This table reports calculated band gaps for 10 crystals that contain arsenic. The calculations used PBE0 in the unnamed code. The mean atomic mass requires no calculation, since it is fixed by the chemical formula.

\begin{tabular}{lrr}
\hline
crystal & mean atomic mass (u) & band gap (eV) \\
\hline
AlAs (wurtzite) & 50.95 & 3.07 \\
TlAsS2 (P2\_1/c) & 85.86 & 2.86 \\
GaAl3As4 (Amm2) & 56.29 & 2.62 \\
GaAlAs2 (R3m) & 61.64 & 2.32 \\
Ga3BAs4 (Pmm2) & 64.96 & 1.85 \\
Ga3BAs4 (Amm2) & 64.96 & 1.58 \\
CdGeAs2 (I-42d) & 83.72 & 0.99 \\
InAs (wurtzite) & 94.87 & 0.92 \\
InAs (zinc blende) & 94.87 & 0.90 \\
CdSnAs2 (I-42d) & 95.24 & 0.73 \\
\hline
\end{tabular}

The data show a tendency for the mean atomic mass to be lower in crystals whose band gap is larger. Comparing TlAsS2 with Ga3BAs4 (Pmm2) gives a counterexample. The band gap of TlAsS2 (2.86 eV) exceeds that of Ga3BAs4 (Pmm2) (1.85 eV), while the mean atomic mass of TlAsS2 (85.86 u) is higher than that of Ga3BAs4 (Pmm2) (64.96 u). A mean band gap of 2.67 eV is found for the 3 crystals that contain aluminium, against 1.40 eV for the rest. AlAs has the largest band gap in the table (3.07 eV), and CdSnAs2 the smallest band gap (0.73 eV).